## Computed lattice thermal conductivity at 300 K and Debye temperature for crystals of four elements

We calculated the lattice thermal conductivity at 300 K and Debye temperature of 10 crystals of four elements with PBEsol in the unnamed plane-wave code, and the results are listed below.

| crystal | structure | lattice thermal conductivity at 300 K (W/(m K)) | elastic Debye temperature (K) |
|---|---|---|---|
| B3SbAsP | P3m1 | 161.8 | 644 |
| AlGa2AsP2 | Imm2 | 35.6 | 413 |
| AlIn2SbAs2 | Cm | 10.9 | 250 |
| Al6SbAs3P2 | P3m1 | 24.2 | 386 |
| Cd3TeSeS | Imm2 | 4.3 | 181 |
| Mg3Zn3Se2S4 | P3m1 | 9.9 | 300 |
| Cu2HgGeTe4 | I-42m | 3.3 | 195 |
| GaCuHg2S4 | I-4 | 1.7 | 234 |
| MgPb3Te2Se2 | R3m | 0.8 | 198 |
| Al2In2SbP3 | Amm2 | 16.5 | 320 |

No crystal here goes above the Debye temperature of B3SbAsP, which is 644 K, or below that of Cd3TeSeS, which is 181 K. On the whole, crystals with a higher lattice thermal conductivity at 300 K also have a higher Debye temperature, though not every pair follows this. Not all crystals follow this pattern. The lattice thermal conductivity at 300 K is higher for Cd3TeSeS (4.3 W/(m K)) than for GaCuHg2S4 (1.7 W/(m K)), whereas the Debye temperature of Cd3TeSeS (181 K) is lower than that of GaCuHg2S4 (234 K). Taking the 4 crystals that contain phosphorus on their own, their Debye temperature averages 441 K. For the remaining crystals the mean is 226 K.